### Crystals that contain silicon: calculated minimum direct gaps

We computed the minimum direct gaps of 21 crystals that contain silicon with PBE0@PBE in GPAW 26.7.0. The values are listed below. The geometries entering these calculations come from a prior relaxation with PBEsol. The column with the mean atomic mass contains no calculated values. These follow from the formula of each crystal.

| crystal | structure | minimum direct gap (eV) | mean atomic mass (u) |
|---|---|---|---|
| SiO2 | C2 | 8.31 | 20.0 |
| SiO2 | Fd-3m | 7.96 | 20.0 |
| Hf2SiGeO8 | I-4m2 | 7.62 | 48.8 |
| LuYSi2O7 | C2 | 7.60 | 39.3 |
| Si3GeO8 | C2 | 7.52 | 23.7 |
| ZrSiO4 | P321 | 7.13 | 30.6 |
| Si3GeO8 | Pmmm | 6.74 | 23.7 |
| Si3GeO8 | Cmmm | 6.70 | 23.7 |
| SiC5N8 | I-4 | 5.55 | 14.3 |
| Hf3SiO8 | Cmmm | 5.38 | 57.6 |
| Si4GeC5 | P3m1 | 4.55 | 24.5 |
| SiSn3O8 | C2 | 4.52 | 42.7 |
| HfPtSi | half-Heusler | 3.42 | 133.9 |
| Si2SnC3 | I-4m2 | 3.29 | 35.2 |
| HfSiC2 | P6_3mc | 2.52 | 57.6 |
| Si2Ge | C2/m | 2.29 | 42.9 |
| Si2Ge3Sn | Imm2 | 1.84 | 65.5 |
| Ca4SiGe | P4/mmm | 1.74 | 43.5 |
| SiGe | I-4m2 | 1.69 | 50.4 |
| Si3Sn | P-4m2 | 1.57 | 50.7 |
| SiGe3 | R3m | 1.56 | 61.5 |

Of all entries, SiO2 (C2) shows the largest minimum direct gap, at 8.31 eV, while SiGe3 shows the smallest minimum direct gap, at 1.56 eV. Looking down the table, one sees that the mean atomic mass mostly runs opposite to the minimum direct gap: crystals with a larger minimum direct gap usually have a lower mean atomic mass. Hf2SiGeO8 is an exception to this trend: its minimum direct gap is larger than that of Si4GeC5 (7.62 eV against 4.55 eV), yet its mean atomic mass is higher (48.8 u against 24.5 u). The tendency is broken again by HfPtSi and SiGe. For HfPtSi we find a larger minimum direct gap than for SiGe, namely 3.42 eV against 1.69 eV, and yet a mean atomic mass of 133.9 u, which is higher than the 50.4 u found for SiGe. The 10 crystals that contain oxygen have a mean minimum direct gap of 6.95 eV, compared with 2.73 eV for the remaining crystals.